The table gives calculated mean nearest-neighbour distance and density for 11 crystals of space group R3m that contain chlorine. The calculations were done in UPET at the PET-MAD-S 1.6+D3(BJ) level. The mean atomic mass in the table is not a calculated result, since it follows directly from the formula.

\begin{tabular}{lrrr}
\hline
crystal & mean nearest-neighbour distance (Å) & density (g/cm³) & mean atomic mass (u) \\
\hline
KLaBr2Cl2 & 2.971 & 3.51 & 68 \\
LiYPCl & 2.662 & 3.10 & 41 \\
BaCaNCl & 2.663 & 4.16 & 57 \\
CuHClF & 1.547 & 2.91 & 30 \\
KLaBrCl3 & 2.931 & 3.25 & 61 \\
AgBiPCl & 2.729 & 6.88 & 96 \\
SrCaNCl & 2.619 & 3.56 & 44 \\
AgBiAsCl & 2.742 & 7.21 & 107 \\
BaSrCa2N2Cl2 & 2.640 & 3.88 & 51 \\
ZrHfN2Cl2 & 2.325 & 5.94 & 61 \\
Sr2IBrCl2 & 3.032 & 3.72 & 75 \\
\hline
\end{tabular}

Crystals with a larger mean nearest-neighbour distance mostly also have a higher mean atomic mass. This does not hold for LiYPCl and ZrHfN2Cl2, though: the mean nearest-neighbour distance of LiYPCl is larger (2.662 Å compared with 2.325 Å), yet its mean atomic mass is lower than that of ZrHfN2Cl2 (41 u compared with 61 u). KLaBr2Cl2 and AgBiPCl also break the pattern: KLaBr2Cl2 has the larger mean nearest-neighbour distance (2.971 Å against 2.729 Å), yet its mean atomic mass of 68 u is lower than the 96 u of AgBiPCl. The largest mean nearest-neighbour distance we found belongs to Sr2IBrCl2, at 3.032 Å. The smallest belongs to CuHClF, at 1.547 Å.